## Table of computed band gaps for crystals that contain selenium

For 11 crystals that contain selenium, the band gaps given here were obtained from calculations with PBE+D3(BJ), performed in VASP 6.6.1. Structural relaxation preceded these calculations and was performed with LDA. The mean atomic mass follows from the formula of each compound and is included for reference, not as a calculated result.

```
crystal,structure,band gap (eV),mean atomic mass (u)
Na2H2SeO,Pm,2.4,23.8
Cs5SeCl3,P-62m,1.0,94.4
GeSeS,P1,1.5,61.2
TlBiTeSe,R3m,0.2,155.0
GaCuSe2,I-42d,0.3,72.8
GeSeS,Cc,1.6,61.2
Rb5SeCl3,P-62m,0.7,68.1
GeSeS,I2_12_12_1,1.4,61.2
GeSeS,Pc,1.4,61.2
GaIn3Se4,I-42m,0.0,91.3
K5SeCl3,P-62m,0.8,42.3
```

Among the crystals in the table, Na2H2SeO has the largest band gap, at 2.4 eV, and GaIn3Se4 has the smallest band gap, at 0.0 eV. A higher mean atomic mass is, for the most part, accompanied by a smaller band gap. GeSeS (P1) and K5SeCl3 do not follow the tendency. The mean atomic mass is 61.2 u for GeSeS (P1) and 42.3 u for K5SeCl3, so higher for GeSeS (P1), while the band gap of GeSeS (P1) (1.5 eV) is larger than that of K5SeCl3 (0.8 eV). A further exception is found for Cs5SeCl3 and GaCuSe2: Cs5SeCl3 has the higher mean atomic mass of the two (94.4 u against 72.8 u), yet its band gap of 1.0 eV is larger than that of GaCuSe2 (0.3 eV). The 4 crystals that contain sulfur have a mean band gap of 1.5 eV, while the remaining crystals have a mean of 0.8 eV.